### Films with (100) faces that contain selenium: density of states near the Fermi level, surface energy and work function

For 10 films with (100) faces that contain selenium, the density of states near the Fermi level, surface energy and work function were calculated with PBE using GPAW. The results are collected in the following table.

| crystal | crystal structure | film | DOS within 0.2 eV of the Fermi level (states/eV per atom) | surface energy (J/m²) | work function (eV) |
|---|---|---|---|---|---|
| MgCu2SnSe4(100) | C2/m | 12.6 Å | 0.39 | 0.259 | 5.53 |
| PdSe2(100) | Pa-3 | 12.4 Å | 0.46 | 0.209 | 4.93 |
| TaNbSe8(100) | P422 | 6.0 Å | 0.47 | 0.051 | 4.47 |
| TaVSe4(100) | Cmmm | 8.7 Å | 0.49 | 0.210 | 5.22 |
| CuSe2(100) | Pnnm | 12.7 Å | 0.52 | 0.364 | 5.03 |
| AgTe2Se(100) | I4/mmm | 11.7 Å | 0.54 | 0.273 | 5.20 |
| CuSeS(100) | Pca2_1 | 9.0 Å | 0.68 | 0.182 | 5.12 |
| Co2SeC(100) | Pmn2_1 | 5.6 Å | 0.99 | 0.793 | 4.98 |
| Nb2GeSe(100) | Imm2 | 3.4 Å | 1.02 | 1.286 | 4.78 |
| Ta2Se(100) | P4/nmm | 8.4 Å | 1.05 | 1.791 | 4.07 |

The density of states near the Fermi level ranges from 0.39 states/eV per atom for MgCu2SnSe4(100) to 1.05 states/eV per atom for Ta2Se(100). As a rule, though not without exceptions, a higher surface energy is accompanied by a higher density of states near the Fermi level. Against this tendency, MgCu2SnSe4(100) has a higher surface energy than CuSeS(100) (0.259 J/m² and 0.182 J/m²) but a lower density of states near the Fermi level (0.39 states/eV per atom and 0.68 states/eV per atom).